**Values of mean nearest-neighbour distance, transverse speed of sound and Young's modulus for crystals of space group I4/mmm that contain oxygen**

Below are 14 crystals of space group I4/mmm that contain oxygen. Their mean nearest-neighbour distance, transverse speed of sound and Young's modulus come from calculations with PET-OMAD-S, run in UPET.

| crystal | mean nearest-neighbour distance (Å) | transverse speed of sound (km/s) | Young's modulus (GPa) |
|---|---|---|---|
| Ca4Bi2O | 2.6845 | 2.352 | 75 |
| Ca4Sb2O | 2.6557 | 2.905 | 83 |
| Ca4As2O | 2.5484 | 3.495 | 103 |
| Bi2TeO2 | 2.5479 | 1.922 | 93 |
| Ca4P2O | 2.5043 | 4.132 | 111 |
| Ba3In2O5F2 | 2.3403 | 2.392 | 96 |
| Cs2HgO2 | 2.3106 | 1.277 | 26 |
| Rb2HgO2 | 2.2759 | 1.486 | 32 |
| KAgO | 2.2455 | 1.743 | 34 |
| Ba2HfO4 | 2.2372 | 2.829 | 153 |
| K2HgO2 | 2.2255 | 1.729 | 38 |
| Ba2SnO4 | 2.2249 | 2.793 | 134 |
| W2S5O | 2.1669 | 2.895 | 112 |
| KLiO | 2.0877 | 2.200 | 23 |

The mean nearest-neighbour distance and the transverse speed of sound show no clear relation in this table. Although Ca4As2O and Bi2TeO2 agree closely in mean nearest-neighbour distance (2.5484 Å against 2.5479 Å), they differ clearly in transverse speed of sound. The values are 3.495 km/s and 1.922 km/s.